**Calculated formation energy, minimum direct gap and volume per atom of crystals of four elements**

For 7 crystals of four elements, the table gives the formation energy, minimum direct gap and volume per atom as calculated with PBE in Quantum ESPRESSO.

```
crystal              formation energy (eV/atom)  minimum direct gap (eV)  volume per atom (Å³)
LiHf2AlO6 (Pmm2)                         -2.841                      2.8                12.908
ScAlCu2O4 (P2/m)                         -2.156                      2.1                11.630
Ca2SbPO6 (Fm-3m)                         -2.001                      3.2                12.175
Ca2SeSO6 (Pmn2_1)                        -1.988                      4.3                14.637
BaNa4S2Cl2 (P4/mmm)                      -1.482                      2.4                30.801
SnPb2Se2S (P3m1)                         -0.513                      0.2                28.305
AlGa3Sb2P2 (Amm2)                        -0.248                      0.1                25.076
```

The volume per atom ranges from 11.630 Å³ for ScAlCu2O4 to 30.801 Å³ for BaNa4S2Cl2. A higher formation energy generally goes with a larger volume per atom. Compare AlGa3Sb2P2 with BaNa4S2Cl2: the formation energy is -0.248 eV/atom and -1.482 eV/atom, so AlGa3Sb2P2 has the higher formation energy. The volume per atom of AlGa3Sb2P2 (25.076 Å³) is nevertheless smaller than that of BaNa4S2Cl2 (30.801 Å³).